## Table of formation energy, density and volume per atom for crystals of space group C2/m

Calculated values, r2SCAN in VASP: formation energy, density and volume per atom for 7 crystals of space group C2/m, one row per crystal.

```
crystal	formation energy (eV/atom)	density (g/cm³)	volume per atom (Å³)
Hf2N2O	-2.514	11.35	11.73
Zr2HfMoN4	-1.631	9.28	11.47
HfTi5N6	-1.973	7.00	9.92
Ti4NbN5	-1.817	6.02	9.78
Sc2InN3	-1.427	5.74	11.89
Sc4Te3Se	-1.424	5.47	24.35
Ta2Se5	-0.535	5.22	34.41
```

Crystals with a larger volume per atom mostly have a higher formation energy as well, though not in every case. Compare Hf2N2O and Ti4NbN5. The volume per atom of Hf2N2O is larger (11.73 Å³ against 9.78 Å³), and still its formation energy is lower (-2.514 eV/atom against -1.817 eV/atom). The volume per atom of Ta2Se5, 34.41 Å³, is the largest volume per atom here, while that of Ti4NbN5, 9.78 Å³, is the smallest volume per atom.